### Calculated mean nearest-neighbour distance and formation energy of crystals that contain magnesium

For 9 crystals that contain magnesium, we calculated the mean nearest-neighbour distance and formation energy with LDA, using ABINIT. The results are collected in the table below. Whether all of these crystals can be made is not something these calculations answer. Some of them exist only on paper.

```
crystal       structure  mean nearest-neighbour distance (Å)  formation energy (eV/atom)
Mg2HgS3            P3m1                                 2.44                     -1.0871
MgAgAs     half-Heusler                                 2.66                     -0.2546
MgSiS3              R-3                                 2.32                     -1.0142
Mg4TlAg3          Im-3m                                 2.87                     -0.1970
CaMgSi2O6          C2/c                                 1.71                     -3.3301
MgPb2SeS2         P-3m1                                 2.81                     -0.8411
MgVPO6               Cm                                 1.64                     -2.6605
MgGeO3              R-3                                 1.88                     -2.5068
Mg3ZnS4            P3m1                                 2.37                     -1.3467
```

As a rule, the formation energy tends to be higher where the mean nearest-neighbour distance is larger. Compare Mg2HgS3 and MgSiS3: Mg2HgS3 has a larger mean nearest-neighbour distance, 2.44 Å against 2.32 Å, and still its formation energy of -1.0871 eV/atom is lower than the -1.0142 eV/atom of MgSiS3. The 3 crystals that contain oxygen have a mean formation energy of -2.8325 eV/atom, the others one of -0.7901 eV/atom.